# Young's modulus and longitudinal speed of sound calculated for crystals of space group Pm

The Young's modulus and longitudinal speed of sound shown here were obtained from PET-OMAD-S calculations in UPET 0.3.1 for 11 crystals of space group Pm. The column with the mean atomic mass was added from the formulas and was not an output of the calculations.

```
crystal      Young's modulus (GPa)  longitudinal speed of sound (km/s)  mean atomic mass (u)
Al3InN4                      237.9                                8.19                    31
ZrHf2TiSi4                   222.9                                5.84                    76
Hf2TiIrSi4                   157.4                                4.91                    89
Al3InP4                       97.1                                6.44                    40
Al3InAs4                      82.8                                5.00                    62
Sn2Pb6TeSe7                   57.5                                3.13                   135
AlIn5Sb4N2                    54.9                                3.74                    93
TaNbTe5                       53.6                                3.57                   130
La3Lu4ScS12                   47.1                                3.80                    77
Hg6Sn2TeSe7                   43.3                                2.64                   133
Mg6Te3Se2S                    35.6                                4.10                    60
```

The highest longitudinal speed of sound in the table was found for Al3InN4, at 8.19 km/s, while the lowest longitudinal speed of sound was that of Hg6Sn2TeSe7, at 2.64 km/s. Crystals with a higher mean atomic mass tended to have a lower longitudinal speed of sound. The trend was broken by ZrHf2TiSi4 and Mg6Te3Se2S: although the mean atomic mass of ZrHf2TiSi4 (76 u) was higher than that of Mg6Te3Se2S (60 u), its longitudinal speed of sound (5.84 km/s) was higher than that of Mg6Te3Se2S (4.10 km/s). For the 4 crystals that contain tellurium, the mean longitudinal speed of sound came to 3.36 km/s, compared with 5.42 km/s for all the others.